This brief covers 8 point defects in crystals that contain oxygen. For each, it gives gap between filled and empty levels and maximum atomic spin moment. The values come from HSE06 calculations run in VASP 6.6.1. These calculations start from structures relaxed with PBEsol.

| crystal | crystal structure | defect | gap between filled and empty levels (eV) | max. spin moment of an atom (μB) |
|---|---|---|---|---|
| SiO2 | C2 | 12.5% Sb | 2.084 | 0.382 |
| K2V2MnO7 | P-42_1m | K vacancy, cell of 23 atoms | 1.666 | 4.407 |
| Ta2O5 | Pbam | Mo-doped, cell of 28 atoms | 1.589 | 0.775 |
| MgZn3O4 | Pm | 6.25% N | 1.526 | 0.514 |
| TiO2 | Pbcn | Ti vacancy, cell of 23 atoms | 0.043 | 0.708 |
| TiSiO4 | F-43m | 25% Ta | 0.000 | 0.305 |
| ZrO2 | Ccce | Y-doped, +2% biaxial strain in the (110) plane, cell of 24 atoms | 0.000 | 0.080 |
| WO3 | P-42_1m | 25% Bi | 0.000 | 0.216 |

Sorting by gap between filled and empty levels roughly sorts by maximum atomic spin moment too. The crystals with a larger gap between filled and empty levels mostly show a larger maximum atomic spin moment. SiO2 with 12.5% Sb goes against this trend. Its gap between filled and empty levels is larger than that of Mo-doped Ta2O5, 2.084 eV against 1.589 eV. Yet its maximum atomic spin moment is smaller, 0.382 μB against 0.775 μB.